Computed density of states near the Fermi level and volume per atom in crystals of space group Pmm2 that contain tin

Below are 17 crystals of space group Pmm2 that contain tin. Their density of states near the Fermi level and volume per atom come from r2SCAN calculations run in VASP. Unlike the other columns, the mean atomic mass comes from the formula, not from the calculations.

```
crystal,DOS within 0.2 eV of the Fermi level (states/eV per atom),mean atomic mass (u),volume per atom (Å³)
SiSnC2,0.289,42.7,15.8
Cu5PdSn2,0.294,82.7,14.4
Cu5AgSn2,0.239,82.9,14.9
InCu5Sn2,0.279,83.7,16.2
Ni3CuAg2Sn2,0.492,86.6,14.8
In3Cu4Sn,0.308,89.7,17.7
InNi3Pd3Sn,0.662,91.1,15.8
CuAg5Sn2,0.260,105.0,18.1
GeSnPb3C3,0.155,106.1,20.7
Ag5PdSn2,0.276,110.4,18.3
InAg5Sn2,0.258,111.4,20.0
In3Ag3Sn2,0.348,113.2,23.3
In3Cu2Au2Sn,0.311,123.0,19.6
InNi3Au3Sn,0.735,125.1,17.1
Zn3Pt3Sn2,0.285,127.3,16.7
Si2Sn3Pb3,0.161,129.2,33.4
Au5PdSn2,0.273,166.1,18.5
```

Sorting by volume per atom roughly sorts by mean atomic mass as well, in the same direction. GeSnPb3C3 and Zn3Pt3Sn2 go the other way. Although the volume per atom of GeSnPb3C3 is larger (20.7 Å³ versus 16.7 Å³), its mean atomic mass of 106.1 u is lower than the 127.3 u found for Zn3Pt3Sn2. A further case is In3Ag3Sn2 compared with Au5PdSn2. Although In3Ag3Sn2 has the larger volume per atom of the two, at 23.3 Å³ against 18.5 Å³, it shows the lower mean atomic mass, 113.2 u against 166.1 u.